# Crystals that contain copper: mean nearest-neighbour distance and degree of spin polarisation near the Fermi level

Calculations with PBEsol, performed in the unnamed plane-wave code, yield the mean nearest-neighbour distance and degree of spin polarisation near the Fermi level of the 9 crystals that contain copper listed below.

```
crystal    structure  mean nearest-neighbour distance (Å)  degree of spin polarisation (%)
GdCu       CsCl type                               2.9822                              3.6
TiNiCuW        F-43m                               2.5895                              5.3
MnCu2           Immm                               2.5253                             26.4
TiCu7          Fm-3m                               2.5717                             51.0
Co7Cu3          Amm2                               2.4393                             56.4
In2CuSnO6      P-6m2                               2.0103                             59.2
CoCu2Ag           P2                               2.5352                             61.8
CuF2        P4_2/mnm                               2.0090                             97.8
CuMoF6           R-3                               1.9366                            100.0
```

Of all crystals listed, CuMoF6 has the highest degree of spin polarisation near the Fermi level (100.0 %) and GdCu the lowest (3.6 %). Crystals with a higher degree of spin polarisation near the Fermi level tend to have a smaller mean nearest-neighbour distance. A counterexample is provided by CoCu2Ag and Co7Cu3. The degree of spin polarisation near the Fermi level is 61.8 % for CoCu2Ag and 56.4 % for Co7Cu3, so that of CoCu2Ag is higher. The mean nearest-neighbour distance is 2.5352 Å for CoCu2Ag and 2.4393 Å for Co7Cu3, so that of CoCu2Ag is larger.